## The ionisation energy and band gap of films with (11-20) faces

I used GPAW 26.7.0 with local orbitals with PBE to calculate the ionisation energy and band gap for 6 films with (11-20) faces. The table gives the values I obtained. All structures were taken from an earlier relaxation with r2SCAN.

```
crystal            crystal structure             film  ionisation energy (eV)  band gap (eV)
SrGaSiH(11-20)                  P3m1            4.2 Å                   3.850          0.705
CaCd2P2(11-20)                 P-3m1            6.5 Å                   4.505          0.493
Si3Ge(11-20)                     R3m  3.9 Å, H-capped                   4.969          2.232
MgGeN2(11-20)                    R3m            4.8 Å                   5.108          0.659
ZnCd2TeSe2(11-20)               P3m1            8.8 Å                   5.540          1.485
Ba2PCl(11-20)                   R-3m            9.2 Å                   2.994          1.208
```

Of all the crystals in the table, Si3Ge(11-20) has the largest band gap (2.232 eV) and CaCd2P2(11-20) the smallest (0.493 eV). I also checked whether the band gap depends on the ionisation energy, but the values in the table show no clear link.